Work function and mean nearest-neighbour distance for films with (110) faces

We calculated the work function and mean nearest-neighbour distance for 11 films with (110) faces with PBEsol in GPAW 26.7.0, and the results are listed below.

| crystal | crystal structure | film | work function (eV) | mean nearest-neighbour distance (Å) |
|---|---|---|---|---|
| ZrTiN2(110) | P4/mmm | 8.8 Å | 2.345 | 2.1117 |
| CdO(110) | rock salt | 11.7 Å | 4.905 | 2.2885 |
| AlFeCo2(110) | Heusler | 6.0 Å | 4.889 | 2.4032 |
| NiRu(110) | P4/mmm | 9.0 Å | 4.976 | 2.4970 |
| NiIrRu2(110) | – | 8 Å, Ni at the surface | 4.949 | 2.5078 |
| WMo2(110) | I4/mmm | 4.4 Å | 4.535 | 2.5512 |
| VWGe4(110) | C2/m | 12.2 Å | 4.872 | 2.6154 |
| LiGaAg2(110) | Heusler | 8.8 Å | 4.155 | 2.6757 |
| ZrRu(110) | CsCl type | 13.7 Å | 4.238 | 2.7414 |
| Nb(110) | bcc | 9.3 Å | 4.595 | 2.7444 |
| InAs(110) | rock salt | 16.0 Å | 4.641 | 2.7669 |

For this set of crystals, there is no clear link between the mean nearest-neighbour distance and the work function. The largest mean nearest-neighbour distance belongs to InAs(110) (2.7669 Å), and the smallest to ZrTiN2(110) (2.1117 Å).